Crystals that contain phosphorus: minimum direct gaps

Using PBEsol+SOC in VASP 6.6.1, we obtain the minimum direct gaps of 6 crystals that contain phosphorus. The table below lists the results. We use crystal structures that were relaxed beforehand with r2SCAN. The formula fixes the mean atomic mass, so this column does not depend on the calculations.

```
crystal,mean atomic mass (u),minimum direct gap (eV)
InP (zinc blende),72.9,0.460
AlBP2 (Pmn2_1),24.9,0.568
InP (P4_2/mnm),72.9,0.603
AlGeP (P3m1),43.5,0.930
Al3InAs2P2 (Pmm2),50.9,1.233
AlInP2 (Pmn2_1),50.9,1.426
```

Comparing the minimum direct gap with the mean atomic mass, we see no consistent pattern in this table. The minimum direct gap ranges from 0.460 eV for InP (zinc blende) to 1.426 eV for AlInP2.